# Zirconium vacancies, calculated outward shift of the neighbours, defect formation energy and maximum shift of a host atom

Below are the calculated outward shift of the neighbours, defect formation energy and maximum shift of a host atom of 13 zirconium vacancies. All values were obtained with PET-OMat-S in UPET 0.3.1.

```
crystal      crystal structure                                      defect  mean outward shift of neighbours (Å)  defect formation energy (eV)  max. shift of a host atom (Å)
ScZrCu2                 P4/mmm                Zr vacancy, cell of 31 atoms                                   0.0                           1.8                          0.180
ZrHf9                    P-6m2                Zr vacancy, cell of 39 atoms                                   0.0                           2.2                          0.113
Zr                         hcp                Zr vacancy, cell of 35 atoms                                   0.0                           2.3                          0.052
ZrAl3                   I4/mmm                Zr vacancy, cell of 31 atoms                                  -0.1                           2.5                          0.131
ZrRe2                 P6_3/mmc                Zr vacancy, cell of 35 atoms                                   0.0                           3.4                          0.125
Zr2PtIr3Si4              P-4m2                Zr vacancy, cell of 29 atoms                                   0.0                           3.4                          0.049
Zr2Ta5C7                  C2/m                Zr vacancy, cell of 27 atoms                                   0.0                           5.1                          0.106
ZrTaC2                    C2/m                Zr vacancy, cell of 31 atoms                                   0.0                           6.0                          0.081
Y2Zr2O7                  Fd-3m                Zr vacancy, cell of 43 atoms                                   0.1                          15.4                          0.252
ZrHf2TiO8                P-42m                Zr vacancy, cell of 47 atoms                                   0.2                          15.6                          0.367
ZrHfSi2O8                  I-4                Zr vacancy, cell of 59 atoms                                   0.2                          15.9                          0.304
Zr3HfO8                   Amm2  Zr vacancy (site 1 of 2), cell of 23 atoms                                   0.2                          16.1                          0.197
ZrSiO4                  I4_1/a                Zr vacancy, cell of 23 atoms                                   0.1                          16.3                          0.246
```

The Zr vacancy in ZrSiO4 shows the highest defect formation energy, 16.3 eV, while the Zr vacancy in ScZrCu2 shows the lowest defect formation energy, 1.8 eV. The defect formation energy and the outward shift of the neighbours generally rise together across the table. The tendency does not hold for the Zr vacancy in ZrAl3 and the Zr vacancy in ScZrCu2. The defect formation energy of the Zr vacancy in ZrAl3 is higher, 2.5 eV against 1.8 eV, but its outward shift of the neighbours, -0.1 Å, is smaller than that of the Zr vacancy in ScZrCu2, 0.0 Å. One more deviation occurs between the Zr vacancy in ZrSiO4 and the Zr vacancy in ZrHf2TiO8. Despite the higher defect formation energy of the Zr vacancy in ZrSiO4 (16.3 eV, compared with 15.6 eV for the Zr vacancy in ZrHf2TiO8), its outward shift of the neighbours is smaller: 0.1 Å against 0.2 Å. The mean defect formation energy is 15.9 eV among the 5 crystals that contain oxygen and 3.3 eV among the others.

Neutral defects are assumed throughout. The reference for exchanged atoms is the pure elements.